Crystals of two elements: band gap, transverse speed of sound and shear modulus

The table below gives the band gap, transverse speed of sound and shear modulus of 12 crystals of two elements, which I calculated with GFN1-xTB in tblite.

\begin{tabular}{lrrr}
\hline
crystal & band gap (eV) & transverse speed of sound (km/s) & shear modulus (GPa) \\
\hline
BN (zinc blende) & 9.76 & 10.1 & 359 \\
Ge7Sn (P-43m) & 0.00 & 2.4 & 30 \\
ZrSe2 (I4\_1/amd) & 0.48 & 2.2 & 26 \\
Ge11Pb (P3m1) & 0.00 & 2.1 & 25 \\
Si3Ge5 (P-43m) & 0.24 & 3.1 & 37 \\
GeC (P3m1) & 3.02 & 4.4 & 109 \\
ZrS2 (fluorite) & 0.00 & 2.6 & 29 \\
SiC3 (Imm2) & 0.79 & 8.1 & 208 \\
SiC7 (P-43m) & 4.64 & 9.2 & 283 \\
Si7Sn (I-42m) & 0.00 & 3.8 & 40 \\
CuI (zinc blende) & 2.68 & 1.8 & 17 \\
Ge3C5 (P-43m) & 2.38 & 5.1 & 142 \\
\hline
\end{tabular}

Where the shear modulus is higher, the transverse speed of sound tends to be higher too. The tendency does not hold for Ge7Sn and ZrS2. Although Ge7Sn has the higher shear modulus, 30 GPa compared with 29 GPa, its transverse speed of sound of 2.4 km/s is lower than the 2.6 km/s of ZrS2. Averaged over the 4 crystals that contain carbon, the shear modulus is 186 GPa. For the rest it is 70 GPa.